### Overview of the substitution energy, distance to the site's neighbours and maximum gap near the Fermi level of aluminium-doped crystals

The following table contains calculated substitution energy, distance to the site's neighbours and maximum gap near the Fermi level for 11 aluminium-doped crystals. The calculations were done with PBEsol in VASP.

```
crystal,crystal structure,defect,substitution energy (eV),mean distance to neighbours (Å),max. gap near the Fermi level (eV)
Mg2Cd3Te5,R3m,"Al-doped, cell of 30 atoms",1.00,2.7040,0.941
CdTe,zinc blende,"Al-doped, cell of 32 atoms",0.94,2.6727,0.633
Mg3Se2S,Imm2,"Al-doped, cell of 30 atoms",2.02,2.3887,2.538
Cd2SeS,R3m,"Al-doped, −3% biaxial strain in the (0001) plane, cell of 28 atoms",-0.19,2.3653,0.667
Cd3HgS4,Amm2,"Al-doped, cell of 32 atoms",-1.40,2.2890,0.660
Mg5ZnO6,C2/m,"Al-doped, cell of 24 atoms",2.15,1.9990,3.209
Mg4ZnCdO6,P-3m1,"Al-doped, cell of 48 atoms",-2.13,1.9875,2.159
Si3GeO8,R-3,"Al-doped, cell of 24 atoms",0.46,1.9167,3.114
SiC5,P3m1,"Al-doped, +0.75% biaxial strain in the (0001) plane, cell of 54 atoms",2.87,1.8784,0.804
Si3Ge3N8,R3,"Al-doped, cell of 28 atoms",0.95,1.8779,2.832
SrGaSiH,P3m1,"Al-doped, cell of 36 atoms",0.01,1.7534,0.278
```

Within this set, the maximum gap near the Fermi level and the distance to the site's neighbours vary without any evident connection. The smallest distance to the site's neighbours in this set is that of Al-doped SrGaSiH (1.7534 Å), and the largest is that of Al-doped Mg2Cd3Te5 (2.7040 Å). Of the crystals in the table, 4 contain silicon. Their mean distance to the site's neighbours is 1.8566 Å, while that of the others is 2.3437 Å.

Defect energies refer to neutral defects, with atoms exchanged with the pure elements.